A table of effective electron mass, mean nearest-neighbour distance, density and band gap for crystals that contain arsenic

Here we look at 16 crystals that contain arsenic. For each one, the table gives the effective electron mass, mean nearest-neighbour distance, density and band gap, calculated with r2SCAN+D3(BJ) using VASP 6.6.1.

\begin{tabular}{lrrrrr}
\hline
crystal & structure & electron mass (mₑ) & mean nearest-neighbour distance (Å) & density (g/cm³) & band gap (eV) \\
\hline
AsCl3 & P2\_12\_12\_1 & 1.06 & 2.1915 & 2.72 & 4.2 \\
Al2AsP & R3m & 0.32 & 2.3821 & 3.11 & 1.7 \\
AlBAsN & Amm2 & 0.52 & 1.6639 & 3.27 & 1.6 \\
AsF5 & P6\_3/mmc & 0.82 & 1.6985 & 3.42 & 5.7 \\
As2S3 & P2\_1/c & 1.05 & 2.2653 & 3.48 & 2.1 \\
As4TeSeS4 & Imm2 & 0.73 & 2.3307 & 3.73 & 1.7 \\
GaB3As2N2 & Imm2 & 0.61 & 1.7624 & 3.75 & 0.5 \\
As2S3 & Pnma & 0.36 & 2.2790 & 3.75 & 1.3 \\
Al8Sb4As3P & I-4m2 & 0.21 & 2.4982 & 3.92 & 1.0 \\
Al4GaAs3N2 & I-4m2 & 0.23 & 2.2049 & 4.22 & 1.4 \\
InB3As2N2 & Imm2 & 0.72 & 1.7754 & 4.29 & 0.6 \\
Al3Ga3Sb2As3P & P31m & 0.27 & 2.4416 & 4.56 & 1.2 \\
SbAsS2I2 & Pmc2\_1 & 0.32 & 2.5854 & 4.93 & 1.7 \\
SbAsS2I2 & P2\_1/m & 0.33 & 2.5856 & 4.93 & 1.7 \\
Sc4SbAs3Te4Se8 & R3m & 0.26 & 2.7227 & 5.45 & 0.5 \\
As2Te3 & Pnma & 0.18 & 2.7042 & 5.77 & 0.3 \\
\hline
\end{tabular}

Of all the crystals in the table, Sc4SbAs3Te4Se8 has the largest mean nearest-neighbour distance, at 2.7227 Å, and AlBAsN has the smallest mean nearest-neighbour distance, at 1.6639 Å. Comparing any two crystals in the table, the one with the larger mean nearest-neighbour distance will usually have the higher density too. This is a general pattern rather than a rule without exceptions. Al2AsP does not follow this pattern. Its mean nearest-neighbour distance of 2.3821 Å is larger than the 1.7754 Å of InB3As2N2, yet its density, 3.11 g/cm³, is lower than that of InB3As2N2 (4.29 g/cm³). Looking only at the mean nearest-neighbour distance, we could hardly tell AsCl3 (2.1915 Å) from Al4GaAs3N2 (2.2049 Å). Their density, however, is clearly different, with 2.72 g/cm³ for AsCl3 and 4.22 g/cm³ for Al4GaAs3N2.